# Calculated effective electron mass and effective hole mass of crystals of space group Pm

Calculations with LDA in GPAW provided the effective electron mass and effective hole mass for the 8 crystals of space group Pm in the following table. All calculations use structures relaxed beforehand with rev-vdW-DF2. No calculation is needed for the mean atomic mass, which is determined by the formula.

```
crystal    electron mass (mₑ)  hole mass (mₑ)  mean atomic mass (u)
WSiP2O8                   2.1             1.2                  33.5
WSiAs2O8                  1.6             1.7                  40.8
Mg2CdSnO4                 0.6             0.5                  43.0
WSiSb2O8                  2.4             1.5                  48.6
Ge4SeS3                   0.3             0.5                  58.2
WSiBi2O8                  1.1             1.2                  63.2
Ge2SeS                    0.2             0.5                  64.1
Sn4TeSe2S                 0.2             0.3                  99.1
```

There is a tendency for the effective electron mass to be larger where the effective hole mass is larger. Compared with WSiP2O8, WSiAs2O8 has the larger effective hole mass (1.7 mₑ against 1.2 mₑ), but its effective electron mass, 1.6 mₑ, is smaller than the 2.1 mₑ of WSiP2O8. Averaged over the 4 crystals that contain silicon, the effective hole mass is 1.4 mₑ, compared with 0.5 mₑ for the rest. Replacing one element by the next heavier member of its group does not move the effective hole mass consistently one way: WSiP2O8 1.2 mₑ, WSiAs2O8 1.7 mₑ, WSiSb2O8 1.5 mₑ, WSiBi2O8 1.2 mₑ.